### Mean nearest-neighbour distance, minimum optical phonon frequency, minimum direct gap and maximum zone-centre phonon frequency without LO shift of crystals of three elements: calculated values

The mean nearest-neighbour distance, minimum optical phonon frequency, minimum direct gap and maximum zone-centre phonon frequency without LO shift of 6 crystals of three elements have been calculated with PBEsol, using VASP. The results are collected in the following table.

| crystal | structure | mean nearest-neighbour distance (Å) | min. optical phonon at Γ (cm⁻¹) | minimum direct gap (eV) | max. phonon at Γ, no LO shift (cm⁻¹) |
|---|---|---|---|---|---|
| LiAlTe2 | I-42d | 2.653 | 45 | 2.24 | 336.0 |
| SnPbO3 | R3m | 2.114 | 63 | 2.18 | 642.4 |
| CaZnO2 | Cmmm | 2.039 | 63 | 1.91 | 570.4 |
| InAgO2 | P6_3/mmc | 2.090 | 29 | 1.00 | 639.4 |
| Li2PdBr4 | P4/mmm | 2.595 | -110 | 0.63 | 280.6 |
| RbCdP | P4/nmm | 2.945 | 72 | 0.57 | 248.2 |

A tendency is seen for the mean nearest-neighbour distance to fall as the maximum zone-centre phonon frequency without LO shift rises: a higher maximum zone-centre phonon frequency without LO shift mostly goes with a smaller mean nearest-neighbour distance. This tendency is not followed by SnPbO3 and CaZnO2. Although SnPbO3 has the higher maximum zone-centre phonon frequency without LO shift (642.4 cm⁻¹, compared with 570.4 cm⁻¹ for CaZnO2), its mean nearest-neighbour distance of 2.114 Å is larger than the 2.039 Å of CaZnO2. The mean nearest-neighbour distance ranges from 2.039 Å for CaZnO2 to 2.945 Å for RbCdP. The phonon frequencies are tabulated with imaginary frequencies given a negative sign. An imaginary frequency signals that the structure, as set up, is not stable.